## Results for films with (100) faces: density of states near the Fermi level and work function

For 8 films with (100) faces, the table lists density of states near the Fermi level and work function. These are calculated values, obtained with vdW-DF-C09 in SIESTA 5.4.2. I should mention that the crystal structures were relaxed beforehand with r2SCAN, not with the method used here.

```
crystal	crystal structure	film	DOS within 0.2 eV of the Fermi level (states/eV per atom)	work function (eV)
Ti2Cu(100)	I4/mmm	4.3 Å	1.59	3.216
Al4RuMo(100)	Cmmm	9.0 Å	0.88	4.301
AlNi(100)	C2/m	10.7 Å	0.59	4.318
TiSi(100)	Pnma	12.9 Å	0.53	2.770
VWN2(100)	Imm2	8.4 Å	0.43	4.355
LaRhGe3(100)	I4mm	6.6 Å	0.37	3.869
ZnGaCuIr(100)	I-4m2	9.5 Å	0.34	4.405
CoNi2Si6(100)	Immm	7.6 Å	0.28	4.909
```

The density of states near the Fermi level is highest for Ti2Cu(100), at 1.59 states/eV per atom, and lowest for CoNi2Si6(100), at 0.28 states/eV per atom. There is a general tendency for the density of states near the Fermi level to be lower where the work function is larger. The trend breaks down for Al4RuMo(100) and TiSi(100). Although Al4RuMo(100) has the larger work function of the two (4.301 eV and 2.770 eV), its density of states near the Fermi level is higher than that of TiSi(100) (0.88 states/eV per atom and 0.53 states/eV per atom).